Computed mean nearest-neighbour distance, band gap, formation energy and density of crystals that contain selenium

Using r2SCAN within VASP, we calculated the mean nearest-neighbour distance, band gap, formation energy and density of 13 crystals that contain selenium. The results are collected in the table.

```json
[
  {"crystal": "Li4Mg2Sn2SeS7", "structure": "P1", "mean nearest-neighbour distance (Å)": 2.42, "band gap (eV)": 2.93, "formation energy (eV/atom)": -1.2244, "density (g/cm³)": 2.82},
  {"crystal": "Cs2Y2Hg2SeS5", "structure": "Amm2", "mean nearest-neighbour distance (Å)": 2.74, "band gap (eV)": 2.26, "formation energy (eV/atom)": -1.5057, "density (g/cm³)": 5.05},
  {"crystal": "Bi4Se4IBr3", "structure": "Pm", "mean nearest-neighbour distance (Å)": 2.85, "band gap (eV)": 1.75, "formation energy (eV/atom)": -0.6528, "density (g/cm³)": 6.42},
  {"crystal": "Mg4PbTe4Se", "structure": "R3m", "mean nearest-neighbour distance (Å)": 2.76, "band gap (eV)": 1.65, "formation energy (eV/atom)": -0.9508, "density (g/cm³)": 4.32},
  {"crystal": "Cs2Pd3Se4", "structure": "Fmmm", "mean nearest-neighbour distance (Å)": 2.76, "band gap (eV)": 1.23, "formation energy (eV/atom)": -0.8729, "density (g/cm³)": 5.61},
  {"crystal": "Pb6Te3Se2S", "structure": "C2/m", "mean nearest-neighbour distance (Å)": 3.11, "band gap (eV)": 0.89, "formation energy (eV/atom)": -0.5819, "density (g/cm³)": 7.97},
  {"crystal": "Ag2SeO4", "structure": "Fddd", "mean nearest-neighbour distance (Å)": 1.86, "band gap (eV)": 0.79, "formation energy (eV/atom)": -0.5603, "density (g/cm³)": 5.77},
  {"crystal": "ZnCu2GeSe2S2", "structure": "Pmn2_1", "mean nearest-neighbour distance (Å)": 2.30, "band gap (eV)": 0.64, "formation energy (eV/atom)": -0.5045, "density (g/cm³)": 5.03},
  {"crystal": "SnPb4Se2S3", "structure": "I4/mmm", "mean nearest-neighbour distance (Å)": 2.96, "band gap (eV)": 0.36, "formation energy (eV/atom)": -0.6077, "density (g/cm³)": 7.27},
  {"crystal": "CdHgTeSe", "structure": "I-4m2", "mean nearest-neighbour distance (Å)": 2.72, "band gap (eV)": 0.00, "formation energy (eV/atom)": -0.4219, "density (g/cm³)": 6.68},
  {"crystal": "Sn2Pb2TeSe2S", "structure": "P4/mmm", "mean nearest-neighbour distance (Å)": 2.99, "band gap (eV)": 0.00, "formation energy (eV/atom)": -0.4588, "density (g/cm³)": 6.91},
  {"crystal": "AgPSe", "structure": "Pnma", "mean nearest-neighbour distance (Å)": 2.29, "band gap (eV)": 0.00, "formation energy (eV/atom)": -0.0814, "density (g/cm³)": 5.31},
  {"crystal": "Fe4SeS5", "structure": "C2", "mean nearest-neighbour distance (Å)": 2.24, "band gap (eV)": 0.00, "formation energy (eV/atom)": -0.3188, "density (g/cm³)": 5.45}
]
```

The highest formation energy in the table, -0.0814 eV/atom, belongs to AgPSe, and the lowest, -1.5057 eV/atom, to Cs2Y2Hg2SeS5. In general, the band gap is smaller where the formation energy is higher, although the relation is not strict. One departure from the trend concerns Ag2SeO4 and SnPb4Se2S3: the formation energy of Ag2SeO4 is higher (-0.5603 eV/atom versus -0.6077 eV/atom), yet its band gap (0.79 eV) is larger than that of SnPb4Se2S3 (0.36 eV).